Crystals that contain nitrogen: calculated density and mean nearest-neighbour distance

In this example we consider 14 crystals that contain nitrogen. For each of them the density and mean nearest-neighbour distance were calculated at the PBE level using VASP, and the results are collected in the following table.

<table>
<tr><th>crystal</th><th>density (g/cm³)</th><th>mean nearest-neighbour distance (Å)</th></tr>
<tr><td>TiS6N2 (Fdd2)</td><td>1.55</td><td>1.768</td></tr>
<tr><td>Al3In3B2N8 (P3m1)</td><td>5.08</td><td>1.820</td></tr>
<tr><td>Zn2Co6BN (P4/mmm)</td><td>7.97</td><td>2.011</td></tr>
<tr><td>Ta2VN3 (P-62m)</td><td>11.46</td><td>2.011</td></tr>
<tr><td>EuGeN2 (P3m1)</td><td>6.49</td><td>2.015</td></tr>
<tr><td>GaSbN2 (P3m1)</td><td>5.35</td><td>2.033</td></tr>
<tr><td>HfW5N6 (C2/m)</td><td>14.87</td><td>2.097</td></tr>
<tr><td>ZrHf2Ti3C2N4 (Amm2)</td><td>8.38</td><td>2.164</td></tr>
<tr><td>ZrMo2N3 (P6_3/mmc)</td><td>8.38</td><td>2.169</td></tr>
<tr><td>Ga5As2PN2 (R3m)</td><td>5.09</td><td>2.173</td></tr>
<tr><td>Mg2CdN2 (P-3m1)</td><td>4.81</td><td>2.201</td></tr>
<tr><td>Sc2AlInN4 (R3m)</td><td>5.36</td><td>2.207</td></tr>
<tr><td>Ga3InSb2N2 (R3m)</td><td>5.79</td><td>2.279</td></tr>
<tr><td>Li3Ag3AsN (P3m1)</td><td>5.86</td><td>2.406</td></tr>
</table>

The density ranges from 1.55 g/cm³ for TiS6N2 to 14.87 g/cm³ for HfW5N6. If we compare density and mean nearest-neighbour distance, no consistent pattern emerges in this set.